The table below lists the minimum optical phonon frequency, density, mean nearest-neighbour distance and maximum zone-centre phonon frequency without LO shift of 18 crystals of space group Fm-3m, all calculated with SevenNet-l3i5 in SevenNet 0.13.0.

| crystal | min. optical phonon at Γ (cm⁻¹) | density (g/cm³) | mean nearest-neighbour distance (Å) | max. phonon at Γ, no LO shift (cm⁻¹) |
|---|---|---|---|---|
| Ta3Nb | 106.7 | 14.4 | 2.88 | 155.1 |
| Ba2ZrRuO6 | 103.2 | 6.5 | 2.22 | 738.7 |
| K3Sb | 67.8 | 2.5 | 3.72 | 117.5 |
| Ru3Si | 66.0 | 10.1 | 2.60 | 225.6 |
| HfTaF6 | 25.4 | 5.4 | 2.06 | 511.9 |
| HfVF6 | 15.6 | 4.1 | 2.02 | 667.9 |
| NbAlPb2O6 | -32.6 | 8.4 | 2.13 | 781.5 |
| Na2AgSbBr6 | -81.5 | 3.6 | 3.03 | 170.7 |
| HfTiPb2O6 | -118.8 | 9.1 | 2.17 | 802.3 |
| KLaTi2O6 | -152.1 | 5.0 | 2.13 | 808.4 |
| Sr2TiPbO6 | -166.1 | 6.3 | 2.17 | 763.4 |
| AlPb2BiO6 | -171.9 | 9.3 | 2.13 | 684.6 |
| Ca2NbAlO6 | -189.4 | 4.2 | 2.07 | 863.8 |
| TaAuPb2O6 | -189.8 | 10.3 | 2.19 | 750.7 |
| Ca2LaNbO6 | -235.8 | 4.2 | 2.24 | 826.0 |
| Cs2LiAlH6 | -239.1 | 3.4 | 2.12 | 1299.6 |
| Y2TiCoO6 | -320.3 | 5.7 | 2.07 | 740.9 |
| Sc2TiAlO6 | -340.5 | 4.1 | 2.01 | 884.7 |

There is a general tendency in the table for the minimum optical phonon frequency to be lower when the maximum zone-centre phonon frequency without LO shift is higher. The trend does not hold for Ba2ZrRuO6 and Na2AgSbBr6. With 738.7 cm⁻¹, Ba2ZrRuO6 has the higher maximum zone-centre phonon frequency without LO shift (against 170.7 cm⁻¹ for Na2AgSbBr6), but its minimum optical phonon frequency is higher: 103.2 cm⁻¹ against -81.5 cm⁻¹. If we separate the 5 crystals that contain titanium from the others, their mean minimum optical phonon frequency is -219.6 cm⁻¹ against -58.1 cm⁻¹.

When reading the phonon table, keep in mind that a negative value is the usual way of writing an imaginary frequency. Even a single one is enough to conclude that the structure is not stable in this form.